Results for point defects in crystals that contain aluminium: maximum shift of a host atom and outward shift of the neighbours

Using VASP 6.6.1 at the r2SCAN level, I obtained the maximum shift of a host atom and outward shift of the neighbours of 18 point defects in crystals that contain aluminium, as listed below.

| crystal | crystal structure | defect | max. shift of a host atom (Å) | mean outward shift of neighbours (Å) |
|---|---|---|---|---|
| Al2GaSbAs2 | P3m1 | As vacancy (next to 1 Al and 3 Ga), cell of 23 atoms | 0.952 | -0.343 |
| AlIn2As2N | Imm2 | Al vacancy, cell of 29 atoms | 0.765 | 0.765 |
| Al5B2P7 | Imm2 | Al vacancy (site 1 of 3), cell of 27 atoms | 0.521 | -0.271 |
| Sc2AlInN4 | P-4m2 | Al vacancy, cell of 31 atoms | 0.472 | 0.471 |
| AlCl3 | – | Al-on-Cl antisite, sheet, cell of 32 atoms | 0.414 | 0.154 |
| GaAlSb2 | Pm | Sb-on-Ga antisite (site 2 of 3), cell of 24 atoms | 0.281 | 0.241 |
| InAlSb2 | P-4m2 | Al-on-Sb antisite, cell of 32 atoms | 0.252 | -0.117 |
| Sc3AlN4 | P-43m | Al-on-Sc antisite, cell of 32 atoms | 0.152 | -0.152 |
| Al2GaAs3 | P3m1 | Al vacancy (site 1 of 2), cell of 23 atoms | 0.124 | -0.085 |
| Y3Sc2AlN6 | P3m1 | N vacancy (site 5 of 6), cell of 35 atoms | 0.120 | 0.095 |
| AlGa2As3 | Cmc2_1 | Al-on-As antisite (next to 1 Al and 3 Ga), cell of 24 atoms | 0.119 | 0.047 |
| ScAl3C3 | P6_3/mmc | C vacancy (5-fold site), cell of 41 atoms | 0.107 | 0.012 |
| Al2Pt | antifluorite | Al vacancy, cell of 23 atoms | 0.063 | 0.063 |
| Al2Ga6AsP7 | P3m1 | P-on-Ga antisite (site 2 of 6), cell of 48 atoms | 0.051 | 0.047 |
| Mo2AlN | P6_3/mmc | Al-on-Mo antisite, cell of 32 atoms | 0.049 | 0.008 |
| NbAl3 | I4/mmm | Nb-on-Al antisite (site 2 of 2), cell of 36 atoms | 0.047 | 0.005 |
| Al4CuRu | R-3m | Cu-on-Ru antisite, cell of 24 atoms | 0.033 | 0.022 |
| Ti3Al | P6_3/mmc | Al vacancy, cell of 23 atoms | 0.029 | 0.022 |

I looked for a connection between the maximum shift of a host atom and the outward shift of the neighbours but see none that is clear. Among these crystals, the maximum shift of a host atom of the As vacancy in Al2GaSbAs2 is largest, at 0.952 Å, while that of the Al vacancy in Ti3Al is smallest, at 0.029 Å. Of the crystals in the table, 3 contain indium. Their mean maximum shift of a host atom is 0.496 Å, against 0.204 Å for the remaining ones.